Change in volume per atom and distance to the site's neighbours of point defects in crystals that contain tellurium

The table lists 7 point defects in crystals that contain tellurium with their change in volume per atom and distance to the site's neighbours. All values come from MACE-MPA-0 calculations run in MACE.

```
crystal     crystal structure                                                              defect  change in volume (%)  mean distance to neighbours (Å)
GeTe                      R3m                                          As-doped, cell of 32 atoms                 -1.48                           2.8917
HgZnTe2                  P3m1                                                            16.7% Bi                  1.84                           3.1853
Cd2TeS                   P3m1  Mn-doped, +3% biaxial strain in the (0001) plane, cell of 36 atoms                 -0.42                           2.6011
Cd5HgTe3S3               P3m1                                           P-doped, cell of 36 atoms                 -1.84                           2.5106
MgZnCdTe3                P3m1                                          Sb-doped, cell of 36 atoms                  0.38                           2.8113
ZnTe                 wurtzite                                          Pb-doped, cell of 36 atoms                  2.39                           3.0490
Li2AlGaTe4                I-4                                                            6.25% Br                 -0.18                           2.8413
```

HgZnTe2 with 16.7% Bi has the largest distance to the site's neighbours here, 3.1853 Å. P-doped Cd5HgTe3S3 has the smallest, 2.5106 Å. The change in volume per atom and the distance to the site's neighbours tend to move together. A larger change in volume per atom usually comes with a larger distance to the site's neighbours. There can be exceptions. Compare Sb-doped MgZnCdTe3 with As-doped GeTe. The change in volume per atom is 0.38 % for Sb-doped MgZnCdTe3 and -1.48 % for As-doped GeTe. The distance to the site's neighbours is 2.8113 Å for Sb-doped MgZnCdTe3 and 2.8917 Å for As-doped GeTe. So here the trend breaks, since the distance to the site's neighbours of Sb-doped MgZnCdTe3 is smaller. Now split the table. 3 crystals contain cadmium. Their mean distance to the site's neighbours is 2.6410 Å. The others average 2.9918 Å.